### Crystals that contain scandium: band gap and effective electron mass

Below are the band gap and effective electron mass for 15 crystals that contain scandium, calculated with mBJ as implemented in VASP. These calculations start from structures that had already been relaxed with PBE. The mean atomic mass given in the table is derived from the formula alone.

```
crystal     structure  mean atomic mass (u)  band gap (eV)  electron mass (mₑ)
Sc2HfGeO7      Cmc2_1                  41.2            3.0                 3.8
ScAl5N6          P31m                  22.0            5.0                 1.6
ScAlN2             Cm                  25.0            3.9                 1.8
LaMgScO4         I4mm                  38.9            3.8                 1.1
Sc3InO6            R3                  34.6            5.6                 2.5
ScAl2GaN4          Pm                  28.1            4.2                 0.4
ScInSe3      P6_3/mmc                  79.3            0.8                 0.2
YSc2N3          P-3m1                  36.8            0.9                 0.3
ScTaSn2O6      P4/mmm                  55.9            2.4                 0.3
ScGa2BN4           Pm                  31.4            3.4                 0.5
ScInO3            R3c                  41.6            4.5                 0.5
Sc5AlN6            R3                  28.0            1.8                 0.6
Sc2TaNbO8        Cmmm                  41.0            3.1                 1.2
Y2ScInN4       I4/mmm                  49.2            1.3                 0.2
Sc2GaIn2N5        R3m                  45.9            2.6                 0.3
```

- The 6 crystals that contain oxygen have a mean effective electron mass of 1.6 mₑ, against 0.7 mₑ for the rest.
- There is a general tendency for the band gap to be larger where the effective electron mass is larger, with some exceptions.
- This does not hold for Sc2HfGeO7 and ScInO3: the effective electron mass of Sc2HfGeO7 is larger (3.8 mₑ compared with 0.5 mₑ), but its band gap is smaller, 3.0 eV against 4.5 eV.
- Sc2TaNbO8 and ScAl2GaN4 also go against the trend: Sc2TaNbO8 has the larger effective electron mass (1.2 mₑ against 0.4 mₑ), yet its band gap is smaller, at 3.1 eV compared with 4.2 eV for ScAl2GaN4.